Table of change in volume per atom, distance to the site's neighbours and density of states near the Fermi level for point defects in crystals that contain zirconium

I ran PBE calculations in CP2K on 10 point defects in crystals that contain zirconium to get their change in volume per atom, distance to the site's neighbours and density of states near the Fermi level. The table gives the results.

| crystal | crystal structure | defect | change in volume (%) | mean distance to neighbours (Å) | DOS within 0.4 eV of the Fermi level (states/eV per atom) |
|---|---|---|---|---|---|
| Zr | Cmcm | 3.12% Ca, −1.5% biaxial strain in the (10-10) plane | 0.49 | 3.25 | 1.1 |
| ZrHf | WC type | 12.5% Ta | −1.35 | 3.15 | 1.1 |
| Zr10AlGaSn6 | P-31m | 5% Hf | −0.15 | 3.06 | 0.6 |
| ZrHf2TiN4 | P2/m | 25% O | 1.14 | 2.35 | 0.4 |
| Zr2TaC | P6_3/mmc | 25% O | −0.70 | 2.32 | 0.8 |
| Zr2Hf2C3N | C2/m | 12.5% Nb, +0.8% biaxial strain in the (10-10) plane | −0.43 | 2.30 | 0.2 |
| ZrNbCN | R3m | 25% B | 1.23 | 2.28 | 0.3 |
| ZrN | NiAs type | 5.56% Hf | −0.26 | 2.27 | 0.3 |
| ZrTa2C3 | C2/m | 25% W | −1.29 | 2.25 | 0.3 |
| ZrTiN2 | R-3m | 25% Hf | −0.67 | 2.22 | 0.4 |

Where the density of states near the Fermi level is higher, the distance to the site's neighbours tends to be larger too, with some exceptions. Compare ZrTiN2 with 25% Hf with Zr2Hf2C3N with 12.5% Nb: the first has the higher density of states near the Fermi level (0.4 states/eV per atom against 0.2 states/eV per atom) and still the smaller distance to the site's neighbours (2.22 Å against 2.30 Å). The distance to the site's neighbours ranges from 2.22 Å for ZrTiN2 with 25% Hf to 3.25 Å for Zr with 3.12% Ca.